Calculated gap between filled and empty levels and maximum shift of a host atom for selenium vacancies

For each of 9 selenium vacancies, the gap between filled and empty levels and maximum shift of a host atom were calculated with PBEsol in Quantum ESPRESSO and entered in the table below.

```
crystal     crystal structure                                      defect  gap between filled and empty levels (eV)  max. shift of a host atom (Å)
Bi2SeO2                I4/mmm                Se vacancy, cell of 24 atoms                                     0.000                           0.04
Zn2SeS                   P3m1  Se vacancy (site 2 of 3), cell of 35 atoms                                     1.369                           0.52
MgSe                rock salt                Se vacancy, cell of 31 atoms                                     0.644                           0.17
SrTiSeO2                 P4mm                Se vacancy, cell of 29 atoms                                     0.000                           0.12
TiHg4GeSe8                 C2  Se vacancy (site 3 of 4), cell of 27 atoms                                     0.976                           1.00
CdSbSe3                     –         Se vacancy, sheet, cell of 29 atoms                                     0.774                           0.81
CdPb2SeS2               P-3m1                Se vacancy, cell of 23 atoms                                     0.380                           0.12
Cd3SeS2                  P31m                Se vacancy, cell of 35 atoms                                     1.408                           0.64
Cd2SeS                 P4/mmm                Se vacancy, cell of 31 atoms                                     0.000                           0.09
```

Sorting the table by gap between filled and empty levels shows the maximum shift of a host atom increasing for the most part. An exception is the Se vacancy in Zn2SeS: its gap between filled and empty levels is larger than that of the Se vacancy in CdSbSe3 (1.369 eV against 0.774 eV), yet its maximum shift of a host atom is smaller (0.52 Å against 0.81 Å).